We calculated the Poisson's ratio, longitudinal speed of sound and linear thermal expansion coefficient at 300 K of 11 crystals that contain potassium with PBEsol as implemented in Quantum ESPRESSO, and the values are collected in the table.

| crystal | Poisson's ratio | longitudinal speed of sound (km/s) | linear thermal expansion at 300 K (×10⁻⁶/K) |
|---|---|---|---|
| KTaO3 (cubic perovskite) | 0.2368 | 7.3 | 6.38 |
| KNbO2 (P6_3/mmc) | 0.2373 | 7.2 | 8.82 |
| K4H3Cl (Pm-3m) | 0.2356 | 4.4 | 36.86 |
| KTlO2 (R-3m) | 0.3207 | 4.2 | 15.04 |
| CsK3F4 (Pm-3m) | 0.2899 | 3.9 | 39.30 |
| KNaTe (P4/nmm) | 0.2700 | 3.2 | 31.61 |
| RbK3Br4 (Pm-3m) | 0.2824 | 2.9 | 39.20 |
| K2IBr (P4/mmm) | 0.2829 | 2.8 | 42.35 |
| K2PtCl4 (P4/mmm) | 0.2572 | 2.7 | 42.59 |
| Rb3KBr4 (Pm-3m) | 0.2853 | 2.7 | 39.40 |
| CsK3I4 (Pm-3m) | 0.2911 | 2.3 | 43.87 |

The largest linear thermal expansion coefficient at 300 K in the set belonged to CsK3I4, at 43.87 ×10⁻⁶/K, while KTaO3 had the smallest linear thermal expansion coefficient at 300 K, at 6.38 ×10⁻⁶/K. Crystals with a higher longitudinal speed of sound generally had a smaller linear thermal expansion coefficient at 300 K, although the trend was not strict. For K4H3Cl and KTlO2, the relation was reversed: K4H3Cl had the higher longitudinal speed of sound (4.4 km/s, compared with 4.2 km/s), yet its linear thermal expansion coefficient at 300 K (36.86 ×10⁻⁶/K) was larger than that of KTlO2 (15.04 ×10⁻⁶/K). Grouping the crystals showed that the 3 that contain oxygen had an average linear thermal expansion coefficient at 300 K of 10.08 ×10⁻⁶/K, while the remaining ones had an average of 39.40 ×10⁻⁶/K.